## Computed values of band gaps for crystals of space group R3c

I used Quantum ESPRESSO with r2SCAN to calculate the band gaps of 10 crystals of space group R3c. The table collects the results. For the structures I relied on a prior relaxation with PBEsol. No calculation was needed for the mean atomic mass, since the formula fixes it.

| crystal | band gap (eV) | mean atomic mass (u) |
|---|---|---|
| MgSiO3 | 6.14 | 20.1 |
| MgTiO3 | 4.03 | 24.0 |
| LiNbO3 | 3.95 | 29.6 |
| LiTaO3 | 3.86 | 47.2 |
| NaNbO3 | 3.13 | 32.8 |
| CdTiO3 | 2.98 | 41.7 |
| HfCdO3 | 2.95 | 67.8 |
| NaTaO3 | 2.87 | 50.4 |
| AgNbO3 | 2.20 | 49.8 |
| NbCuO3 | 0.73 | 40.9 |

The band gap ranges from 0.73 eV for NbCuO3 to 6.14 eV for MgSiO3. I find that a higher mean atomic mass usually goes with a smaller band gap here. The tendency does not hold for HfCdO3 and NbCuO3. The mean atomic mass of HfCdO3 is higher (67.8 u against 40.9 u), but its band gap (2.95 eV) is larger than that of NbCuO3 (0.73 eV). In mean atomic mass, CdTiO3 and NbCuO3 are almost equal, at 41.7 u and 40.9 u. In band gap they are not, at 2.98 eV and 0.73 eV. For the crystals that contain niobium, 4 in all, the band gap averages 2.50 eV, while the others average 3.81 eV.